# The Debye temperature, band gap and Drude plasma energy of crystals of three elements from calculation

We calculated the Debye temperature, band gap and Drude plasma energy of 6 crystals of three elements with PBE, using VASP 6.6.1, and collected the results in the table below. Unlike the other columns, the mean atomic mass was derived from the formula rather than calculated.

```
crystal,structure,mean atomic mass (u),elastic Debye temperature (K),band gap (eV),Drude plasma energy (eV)
AlMoN2,P3m1,38,544.27,0.000,3.5
HfTiB4,Immm,45,860.26,0.000,4.0
MnCo2Si,Heusler,50,569.01,0.000,4.6
TiCo2Sn,Heusler,71,419.43,0.000,2.7
TiNbRu2,P4/mmm,86,406.88,0.000,4.7
TaCo2Ru,P4/mmm,100,445.84,0.000,5.1
```

Among these crystals, the Debye temperature was highest for HfTiB4, with 860.26 K, and lowest for TiNbRu2, with 406.88 K. The data showed a general tendency for the Debye temperature to be lower where the mean atomic mass was higher. The comparison of HfTiB4 with AlMoN2 ran counter to this: a mean atomic mass of 45 u against 38 u came with a Debye temperature of 860.26 K against 544.27 K, so the Debye temperature of HfTiB4 was higher. Calculations with PBE generally give band gaps below the measured ones.